Drude plasma energy and c-axis product of resistivity and mean free path of crystals that contain cadmium: calculated values

The table below gives the Drude plasma energy and c-axis product of resistivity and mean free path of 9 crystals that contain cadmium, calculated with PBE in VASP 6.6.1.

| crystal | structure | Drude plasma energy (eV) | c-axis product of resistivity and mean free path (×10⁻¹⁶ Ω m²) |
|---|---|---|---|
| CdBi2 | P6/mmm | 7.71 | 7.5 |
| CdAg | R-3m | 8.97 | 9.2 |
| MgCd2Ag3 | P-3m1 | 8.03 | 10.4 |
| CdAg | P-3m1 | 7.77 | 11.0 |
| CdAg | P-6m2 | 7.64 | 11.7 |
| ZrCd | P4/nmm | 4.65 | 16.4 |
| HfCd | P4/nmm | 4.54 | 19.2 |
| TiCd | P4/nmm | 4.16 | 20.5 |
| Zn2CdSb2 | P-3m1 | 4.45 | 27.0 |

The c-axis product of resistivity and mean free path and the Drude plasma energy tend to move in opposite directions: crystals with a larger c-axis product of resistivity and mean free path mostly show a lower Drude plasma energy. An exception can be seen in MgCd2Ag3, whose c-axis product of resistivity and mean free path (10.4 ×10⁻¹⁶ Ω m²) is larger than that of CdBi2 (7.5 ×10⁻¹⁶ Ω m²), while its Drude plasma energy (8.03 eV) is higher than that of CdBi2 (7.71 eV). At 8.97 eV, the Drude plasma energy of CdAg (R-3m) is the highest in the table. That of TiCd, at 4.16 eV, is the lowest. The Drude plasma energy shows no steady trend down the group in the series TiCd 4.16 eV, ZrCd 4.65 eV, HfCd 4.54 eV.